The table lists the volume per atom and maximum atomic spin moment of 8 crystals of space group I4/mcm, calculated with PBE+U in VASP.

```
crystal,volume per atom (Å³),max. spin moment of an atom (μB)
Na4NiCuF8,13.5,1.9
CoNiF4,10.8,2.8
CrPb3O4F,15.9,2.9
BaFe2B2O6,14.7,3.7
EuCo9Ge4,13.3,6.7
Eu3In4Ge,30.0,6.7
La4EuZn2Bi,31.6,6.8
Gd5AlGa2,26.4,7.1
```

Crystals with a larger volume per atom mostly have a larger maximum atomic spin moment as well. This does not hold for CrPb3O4F and EuCo9Ge4. The volume per atom of CrPb3O4F, 15.9 Å³, exceeds the 13.3 Å³ of EuCo9Ge4, but the maximum atomic spin moment of CrPb3O4F is smaller: 2.9 μB against 6.7 μB. Of the crystals, 3 contain fluorine. Their mean volume per atom is 13.4 Å³, against 23.2 Å³ for the others. Whether each of these crystals can actually be made is not established by the calculations, and some are known only on paper.